For 10 crystals of space group Fd-3m, we calculated the transverse speed of sound, volume per atom and formation energy with MACE-MPA-0, using MACE 0.3.16, and collect the results in the following table.

```
crystal   transverse speed of sound (km/s)  volume per atom (Å³)  formation energy (eV/atom)
Si2Bi2O7                             3.301                  11.2                      -2.023
Cd2As2O7                             3.670                  11.2                      -1.293
Lu2Ti2O7                             3.692                  11.5                      -3.509
HfNbC2                               4.333                  11.9                      -0.814
Ta2Ge2O7                             3.355                  13.2                      -2.279
In3O4                                2.262                  14.9                      -1.579
NaTe2O6                              3.403                  16.0                      -1.250
KTe2O6                               3.294                  16.1                      -1.345
TiO2                                 2.636                  24.9                      -3.161
LiInTe2                              1.736                  27.5                      -0.546
```

The transverse speed of sound ranges from 1.736 km/s for LiInTe2 to 4.333 km/s for HfNbC2. In most cases, a higher transverse speed of sound goes together with a smaller volume per atom.

The trend does not hold for HfNbC2 and Si2Bi2O7. Although HfNbC2 has the higher transverse speed of sound of the two (4.333 km/s against 3.301 km/s), its volume per atom is larger than that of Si2Bi2O7 (11.9 Å³ against 11.2 Å³). KTe2O6 and In3O4 are likewise an exception, since KTe2O6 has the higher transverse speed of sound, 3.294 km/s compared with 2.262 km/s, but a volume per atom that is larger: 16.1 Å³ compared with 14.9 Å³.